For each of 17 films that contain copper, the table gives the mean nearest-neighbour distance, density of states near the Fermi level and work function as calculated with PBEsol in VASP 6.6.1.

```
crystal,crystal structure,film,mean nearest-neighbour distance (Å),DOS within 0.2 eV of the Fermi level (states/eV per atom),work function (eV)
CuSn(11-20),NiAs type,6.2 Å,2.57,0.5,4.4
Al2Cu(001),–,"13 Å, Cu at the surface",2.60,0.4,4.2
InCu2Au2Sn(001),–,"13 Å, In at the surface",2.68,0.4,4.4
Ti2Cu(001),I4/mmm,10.6 Å,2.65,1.8,4.1
CuPtO2(110),Pmna,8.2 Å,1.93,0.6,5.1
Al5Cu7Sn2(11-20),–,"10 Å, Sn at the surface",2.49,0.2,4.3
Al2Cu3(001),–,"8 Å, Al at the surface",2.47,0.3,4.4
Al3CoCu(11-20),P3m1,8.1 Å,2.40,0.5,4.7
CuIr(11-20),R-3m,6.7 Å,2.54,1.4,4.8
NiCu(001),C2/m,4.2 Å,2.41,1.3,4.7
Cu2Pt(001),I4/mmm,19.6 Å,2.53,0.4,4.5
Ni2CuRu2(001),C2/m,10.8 Å,2.46,1.5,5.1
NiCu5(100),C2/m,7.5 Å,2.44,0.5,4.5
CoNiCu2(110),Pmmm,8.1 Å,2.39,1.1,5.0
AlCu(10-10),R-3m,6.4 Å,2.49,0.3,4.4
MgCuSb(110),half-Heusler,4.4 Å,2.55,0.2,3.8
CuIr2(101),I4/mcm,8.8 Å,2.47,1.1,5.2
```

At the top of the mean nearest-neighbour distance range is InCu2Au2Sn(001) with 2.68 Å, and at the bottom is CuPtO2(110) with 1.93 Å. Crystals with a larger work function mostly have a smaller mean nearest-neighbour distance. An exception to this is CuIr(11-20). Its work function (4.8 eV) is larger than that of Al2Cu3(001) (4.4 eV), yet its mean nearest-neighbour distance (2.54 Å) is larger than the 2.47 Å of Al2Cu3(001).